**Crystals of four elements: calculated minimum direct gap and effective hole mass**

The following table summarises minimum direct gap and effective hole mass for 12 crystals of four elements. The values were computed in SIESTA 5.4.2 at the WC level. All calculations were performed on structures relaxed with r2SCAN. Mean atomic masses were determined from the formulae and are not outputs of the calculations.

\begin{tabular}{lrrr}
\hline
crystal & minimum direct gap (eV) & hole mass (mₑ) & mean atomic mass (u) \\
\hline
YScInN3 (I4mm) & 0.58 & 0.4 & 48.45 \\
Ca3ZrHfO7 (I4mm) & 3.45 & 1.3 & 41.83 \\
Ba3Ta2ZnO9 (P-3m1) & 3.55 & 1.2 & 65.55 \\
LuYTa2O8 (C2) & 4.10 & 1.8 & 62.81 \\
KAlSiO4 (P6\_3) & 4.80 & 1.9 & 22.59 \\
CaHf2PbO6 (I-42m) & 3.33 & 1.3 & 70.03 \\
KGaSiO4 (P6\_3) & 4.14 & 2.5 & 28.70 \\
K2SrC2O6 (R-3m) & 4.01 & 2.6 & 25.98 \\
BaAg2SnS4 (I222) & 0.98 & 0.4 & 75.00 \\
Mg4PbSe2S3 (I4mm) & 1.13 & 0.9 & 55.85 \\
Al2Ga3InP6 (Cm) & 1.30 & 0.3 & 46.98 \\
Lu4Cu4Se7S (Imm2) & 1.43 & 1.2 & 96.18 \\
\hline
\end{tabular}

A general tendency is seen: as the effective hole mass becomes larger, the minimum direct gap mostly becomes larger too. One departure from this is found for CaHf2PbO6 compared with Ba3Ta2ZnO9. The effective hole mass is larger for CaHf2PbO6 (1.3 mₑ against 1.2 mₑ), but the minimum direct gap is smaller (3.33 eV against 3.55 eV).